The following table contains ionisation energy, mean nearest-neighbour distance, electron affinity and band gap for 10 films with (11-20) faces that contain arsenic. The values were calculated with GPAW 26.7.0 at the PBEsol level.

| crystal | crystal structure | film | ionisation energy (eV) | mean nearest-neighbour distance (Å) | electron affinity (eV) | band gap (eV) |
|---|---|---|---|---|---|---|
| Al2BAs3(11-20) | P3m1 | 3.8 Å | 5.5 | 2.1938 | 4.00 | 1.50 |
| Ga3AlAs4(11-20) | P3m1 | 4.0 Å | 5.6 | 2.4077 | 3.79 | 1.81 |
| Zn2AsI(11-20) | P3m1 | 4.2 Å | 5.7 | 2.4150 | 3.08 | 2.66 |
| AlIn2AsP2(11-20) | P3m1 | 4.1 Å | 5.5 | 2.4213 | 3.72 | 1.80 |
| AlCdAsSe(11-20) | R3m | 8.2 Å | 5.6 | 2.4612 | 3.96 | 1.67 |
| Ga2InAs3(11-20) | P3m1 | 6.2 Å | 5.0 | 2.4848 | 4.75 | 0.27 |
| AlInAs2(11-20) | P3m1 | 8.3 Å | 5.3 | 2.4870 | 3.89 | 1.42 |
| CaLiGaAs2(11-20) | P3m1 | 4.2 Å | 4.4 | 2.5099 | 3.00 | 1.40 |
| Ca2Y2As2C(11-20) | P-6m2 | 4.2 Å | 3.0 | 2.5541 | 2.82 | 0.16 |
| CaCd2As2(11-20) | P-3m1 | 8.7 Å | 4.2 | 2.7209 | 3.82 | 0.42 |

Crystals with a higher ionisation energy tend to have a smaller mean nearest-neighbour distance. Against this trend, the mean nearest-neighbour distance of Zn2AsI(11-20) (2.4150 Å) is larger than that of Al2BAs3(11-20) (2.1938 Å), even though the ionisation energy of Zn2AsI(11-20) (5.7 eV) is higher than that of Al2BAs3(11-20) (5.5 eV). The largest mean nearest-neighbour distance in the table is found for CaCd2As2(11-20) (2.7209 Å), the smallest for Al2BAs3(11-20) (2.1938 Å).